Density, lattice parameter a and minimum direct gap of crystals of space group Pmm2 that contain phosphorus

The following 12 crystals of space group Pmm2 that contain phosphorus were calculated with LDA in VASP 6.6.1, and the table reports their density, lattice parameter a and minimum direct gap. The mean atomic mass given in the table is derived from the composition alone.

<table>
<tr><th>crystal</th><th>mean atomic mass (u)</th><th>density (g/cm³)</th><th>a (Å)</th><th>minimum direct gap (eV)</th></tr>
<tr><td>AlB3PN3</td><td>16.6</td><td>2.52</td><td>2.7777</td><td>1.4</td></tr>
<tr><td>Al4AsP3</td><td>34.5</td><td>2.76</td><td>3.8847</td><td>1.3</td></tr>
<tr><td>Al3InP4</td><td>40.0</td><td>3.13</td><td>3.9141</td><td>1.4</td></tr>
<tr><td>Al3Ga3As2P4</td><td>47.0</td><td>3.77</td><td>3.8821</td><td>1.4</td></tr>
<tr><td>InB3PN3</td><td>27.5</td><td>3.85</td><td>2.8299</td><td>0.2</td></tr>
<tr><td>AlGaAsP</td><td>50.7</td><td>3.99</td><td>3.9060</td><td>1.3</td></tr>
<tr><td>AlInAsP</td><td>61.9</td><td>4.37</td><td>4.0403</td><td>1.1</td></tr>
<tr><td>Ga4AsP3</td><td>55.8</td><td>4.59</td><td>3.8554</td><td>1.3</td></tr>
<tr><td>Al2Ga4Sb3P3</td><td>65.9</td><td>4.62</td><td>4.0637</td><td>0.2</td></tr>
<tr><td>AlGaIn2As2P2</td><td>67.3</td><td>4.76</td><td>4.0300</td><td>0.8</td></tr>
<tr><td>Ga6Sb2As3P</td><td>76.5</td><td>5.41</td><td>4.0554</td><td>0.2</td></tr>
<tr><td>AlTlAsP</td><td>84.3</td><td>5.77</td><td>4.0759</td><td>0.2</td></tr>
</table>

The lattice parameter a is largest for AlTlAsP and smallest for AlB3PN3, with values of 4.0759 Å and 2.7777 Å respectively. A higher mean atomic mass usually goes with a larger lattice parameter a in this table. Ga4AsP3 and Al3InP4 run counter to this tendency. Ga4AsP3 has the higher mean atomic mass of the two, 55.8 u against 40.0 u, but a smaller lattice parameter a, 3.8554 Å against 3.9141 Å. The series AlGaAsP 3.9060 Å, AlInAsP 4.0403 Å, AlTlAsP 4.0759 Å shows the lattice parameter a increasing steadily as one element moves down its group.